Listed below are 8 point defects in crystals that contain manganese together with their density of states near the Fermi level and maximum atomic spin moment. These values were obtained from calculations with r2SCAN+rVV10 performed in the unnamed code. Structural relaxation had been carried out separately, with PBEsol, prior to these calculations.

```
crystal      crystal structure                                                       defect  DOS within 0.4 eV of the Fermi level (states/eV per atom)  max. spin moment of an atom (μB)
MnNiP                    P-62m                                    C-doped, cell of 27 atoms                                                        0.5                               2.7
Ba2Mn2Bi2O            P6_3/mmc                                                       25% Ga                                                        0.2                               3.7
MnNi                    P4/mmm                                   Hg-doped, cell of 36 atoms                                                        0.5                               3.6
MnAl2Ni                 P4/mmm                          Mn-on-Ni antisite, cell of 32 atoms                                                        0.5                               2.9
BaMn2As2                I4/mmm                                 Ba vacancy, cell of 24 atoms                                                        0.3                               3.6
Mn3Ni2PtSb3               P3m1                             O interstitial, cell of 37 atoms                                                        0.3                               3.9
MnFeCoNi5               P4/mmm  Co-on-Ni antisite (next to 4 Mn and 8 Ni), cell of 32 atoms                                                        0.6                               3.4
MnO2                  P4_2/mnm                             F interstitial, cell of 25 atoms                                                        0.2                               2.4
```

Of the crystals in the table, the O interstitial in Mn3Ni2PtSb3 had the largest maximum atomic spin moment, at 3.9 μB, and the F interstitial in MnO2 the smallest, at 2.4 μB. Within this set of crystals, the density of states near the Fermi level and the maximum atomic spin moment showed no clear connection.